# Crystals that contain aluminium and their Poisson's ratio and estimated Vickers hardness

We calculated the Poisson's ratio and estimated Vickers hardness of 13 crystals that contain aluminium with MACE-MPA-0, using MACE, and the results are collected in the table.

```
crystal              Poisson's ratio  estimated Vickers hardness (GPa)
AlGa4As5 (Imm2)                0.288                               5.1
Al3GaSbAs3 (Pmm2)              0.305                               4.5
AlGa4As5 (R3m)                 0.289                               5.1
AlGa3Sb3As (P3m1)              0.282                               4.0
AlGa2PN2 (P3m1)                0.275                               8.5
Al2GaIn3Sb4As2 (Cm)            0.296                               3.4
AlGaIn4As6 (Cm)                0.317                               3.5
Al2In2SbAs2P (P1)              0.309                               4.0
Al2GaIn3Sb3As3 (Pm)            0.306                               3.4
Al2Ga6As7P (Cm)                0.287                               5.4
AlGa3In4N8 (P-4)               0.294                               9.6
AlIn3Sb2As2 (Cmm2)             0.317                               3.0
AlGa3P2N2 (Pm)                 0.279                               6.7
```

Among the crystals, 6 contain indium. Their mean Poisson's ratio is 0.306, whereas that of the others is 0.286. On the whole, crystals with a higher Poisson's ratio have a lower estimated Vickers hardness, though there are exceptions. One exception is AlGa3In4N8 compared with AlGa3Sb3As. Although the Poisson's ratio of AlGa3In4N8 is higher, at 0.294 against 0.282, its estimated Vickers hardness of 9.6 GPa is higher than the 4.0 GPa of AlGa3Sb3As.